**The Debye temperature and elastic constant C11 of crystals of space group P6_3mc that contain sulfur**

For 7 crystals of space group P6_3mc that contain sulfur, the Debye temperature and elastic constant C11 were calculated with Stillinger-Weber in LAMMPS 22 Jul 2025, and the results are collected in the following table.

| crystal | elastic Debye temperature (K) | C11 (GPa) |
|---|---|---|
| ZnHgS2 | 255 | 130.4 |
| CdS | 332 | 118.8 |
| ZnS | 290 | 110.9 |
| CdHgS2 | 258 | 110.0 |
| HgS | 203 | 102.8 |
| ZnHg3S4 | 207 | 101.7 |
| Hg2SeS | 183 | 89.7 |

In general, a higher elastic constant C11 is accompanied by a higher Debye temperature, although the relation is not strict. An exception is provided by ZnHgS2 and ZnS. The elastic constant C11 is higher for ZnHgS2, at 130.4 GPa compared with 110.9 GPa, yet the Debye temperature of ZnHgS2 is lower, at 255 K compared with 290 K. The values of the Debye temperature extend from 183 K, obtained for Hg2SeS, up to 332 K, obtained for CdS. When one element is exchanged for its heavier homologue down the group, as in ZnS 290 K, CdS 332 K, HgS 203 K, the Debye temperature does not change in a single direction.